Here we collect 6 crystals that contain germanium and their effective hole mass and minimum direct gap. Every value was calculated with PBEsol, using SIESTA. The structures used here come from an earlier relaxation with rev-vdW-DF2.

```
crystal     structure  hole mass (mₑ)  minimum direct gap (eV)
Sc4GeTe7        P-3m1            0.37                    0.996
Sc2Ge2Te5       P-3m1            0.56                    0.744
Ge4TeSe2S          Pm            0.31                    0.712
LaGe2SbTe5       P3m1            0.24                    0.657
YGeSb3Te7        P3m1            0.12                    0.451
ScGeSb3Te7       P3m1            0.10                    0.401
```

The effective hole mass ranges from 0.10 mₑ for ScGeSb3Te7 up to 0.56 mₑ for Sc2Ge2Te5. There is a rough trend that the minimum direct gap is larger where the effective hole mass is larger.

Sc2Ge2Te5 and Sc4GeTe7 go the other way. Although the effective hole mass of Sc2Ge2Te5 (0.56 mₑ) is larger than that of Sc4GeTe7 (0.37 mₑ), the minimum direct gap of Sc2Ge2Te5 (0.744 eV) is smaller than that of Sc4GeTe7 (0.996 eV). If we split the table, the 3 crystals that contain antimony average 0.15 mₑ in effective hole mass, and the remaining ones 0.41 mₑ.